Point defects in crystals that contain arsenic: change in volume per atom, maximum gap near the Fermi level and distance to the site's neighbours

The table below gives the change in volume per atom, maximum gap near the Fermi level and distance to the site's neighbours of 6 point defects in crystals that contain arsenic, which I calculated with PBEsol in VASP.

| crystal | crystal structure | defect | change in volume (%) | max. gap near the Fermi level (eV) | mean distance to neighbours (Å) |
|---|---|---|---|---|---|
| B6AsP5 | Cm | S-doped, cell of 36 atoms | -0.185 | 1.06 | 1.98 |
| Al3SbAs2 | P3m1 | Te-doped, cell of 24 atoms | 0.267 | 0.85 | 2.71 |
| Al5InAs3P3 | Cm | 16.7% Si | -0.073 | 0.66 | 2.45 |
| CsRbSiAs2 | Ima2 | Sn-doped, cell of 30 atoms | 2.378 | 0.59 | 2.61 |
| NaZnAs | P4/nmm | 25% Te, +2.25% biaxial strain in the (001) plane | 2.855 | 0.56 | 2.80 |
| Al3BAs2P2 | P3m1 | Si-doped, cell of 32 atoms | 2.514 | 0.24 | 2.27 |

- Of all entries, NaZnAs with 25% Te shows the largest change in volume per atom (2.855 %) and S-doped B6AsP5 the smallest (-0.185 %).
- On the whole, the change in volume per atom falls as the maximum gap near the Fermi level rises, though not for every pair.
- Te-doped Al3SbAs2 goes against this. Its maximum gap near the Fermi level is larger than that of Al5InAs3P3 with 16.7% Si (0.85 eV against 0.66 eV), yet its change in volume per atom is larger (0.267 % against -0.073 %).